Table of formation energy, phonon-limited resistivity at 300 K and electron–phonon coupling constant for crystals of two elements

Here is what I got for 9 crystals of two elements. The table lists their formation energy, phonon-limited resistivity at 300 K and electron–phonon coupling constant, all calculated with PBEsol in the unnamed code.

```
crystal              formation energy (eV/atom)  resistivity from phonons at 300 K (μΩ cm)  electron–phonon coupling λ
CuAu (P4/mmm)                             -0.06                                       3.22                        0.19
Cu2Pt (cubic Laves)                       -0.04                                       5.06                        0.20
NbIr3 (P6_3/mmc)                          -0.63                                       8.34                        0.21
VIr3 (P6_3/mmc)                           -0.51                                      11.53                        0.24
Al5W (R32)                                -0.15                                      17.92                        0.31
RhRu5 (R32)                                0.00                                       8.87                        0.43
Sc6O (P-31m)                              -0.87                                      56.16                        0.44
Nb2W (P-3m1)                              -0.04                                       9.24                        0.58
Mo3B2 (P4/mbm)                            -0.43                                      20.35                        0.61
```

Of all the entries, Sc6O comes out with the highest phonon-limited resistivity at 300 K (56.16 μΩ cm), while the lowest phonon-limited resistivity at 300 K belongs to CuAu (3.22 μΩ cm). The phonon-limited resistivity at 300 K and the electron–phonon coupling constant follow each other fairly well: a higher phonon-limited resistivity at 300 K mostly means a larger electron–phonon coupling constant, with some exceptions. It doesn't hold for every pair. For VIr3 I get a phonon-limited resistivity at 300 K of 11.53 μΩ cm and an electron–phonon coupling constant of 0.24, for RhRu5 a phonon-limited resistivity at 300 K of 8.87 μΩ cm and an electron–phonon coupling constant of 0.43, so VIr3 has the higher phonon-limited resistivity at 300 K but its electron–phonon coupling constant is smaller. I also see this with Al5W compared to Nb2W. The phonon-limited resistivity at 300 K of Al5W is higher, 17.92 μΩ cm against 9.24 μΩ cm, while its electron–phonon coupling constant is smaller, 0.31 against 0.58.